For 9 point defects in crystals that contain potassium, maximum gap near the Fermi level and maximum atomic spin moment were calculated with r2SCAN, using VASP 6.6.1. The table gives the results.

```
crystal	crystal structure	defect	max. gap near the Fermi level (eV)	max. spin moment of an atom (μB)
KSn2Cl5	I4/mcm	25% In	1.7	0.41
K3NbO8	I-42m	K vacancy (8-fold site), cell of 23 atoms	3.0	0.11
RbKIBr	P4/mmm	Te-doped, cell of 32 atoms	3.1	0.46
KTaO3	cubic perovskite	4.17% N	1.6	0.53
K2AgAs	Cmcm	25% Sn	0.6	0.26
KNaCl2	P4/mmm	Se-doped, cell of 32 atoms	3.4	0.53
KMgF3	cubic perovskite	25% Cu	4.9	0.80
KFeSe2	C2/c	Co-doped, cell of 32 atoms	0.4	3.38
KMnF3	cubic perovskite	Cu-doped, cell of 40 atoms	2.6	4.57
```

No clear link between maximum atomic spin moment and maximum gap near the Fermi level appears here. Of all entries, Cu-doped KMnF3 shows the largest maximum atomic spin moment (4.57 μB) and the K vacancy in K3NbO8 the smallest (0.11 μB).